The table that follows gathers 7 point defects in crystals that contain lanthanum together with their gap between filled and empty levels, maximum shift of a host atom and defect formation energy. The values are not measured but calculated, with PBE as implemented in the unnamed code.

```
crystal,crystal structure,defect,gap between filled and empty levels (eV),max. shift of a host atom (Å),defect formation energy (eV)
LaSc2GaO6,R3,"Sc vacancy (site 2 of 2), cell of 39 atoms",0.000,0.39,12.528
La2Ti2O7,Cmc2_1,"La vacancy (7-fold site), cell of 43 atoms",0.103,0.48,12.497
La4MgS6O,P6_3mc,"S vacancy (5-fold site), cell of 23 atoms",0.854,0.42,3.870
NaLaSeO,R3m,"Cu interstitial, cell of 29 atoms",0.000,0.41,2.224
La4BiSb3,Pm-3m,"Bi-on-Sb antisite, cell of 32 atoms",0.000,0.03,0.417
LaCuO2,R-3m,"La-on-Cu antisite, cell of 32 atoms",0.000,0.33,0.090
La3Mg3Ga2Tl,P3,"Ga-on-Mg antisite, cell of 27 atoms",0.000,0.08,-0.057
```

A higher defect formation energy goes, in most cases, with a larger maximum shift of a host atom. I note an exception in the Sc vacancy in LaSc2GaO6 and the S vacancy in La4MgS6O. Although the Sc vacancy in LaSc2GaO6 has a higher defect formation energy (12.528 eV) than the S vacancy in La4MgS6O (3.870 eV), its maximum shift of a host atom of 0.39 Å is smaller than the 0.42 Å found for the S vacancy in La4MgS6O. No crystal in the table exceeds the Sc vacancy in LaSc2GaO6 in defect formation energy (12.528 eV), and none falls below the Ga-on-Mg antisite in La3Mg3Ga2Tl (−0.057 eV). All defect energies refer to neutral defects, with atoms exchanged with the pure elements.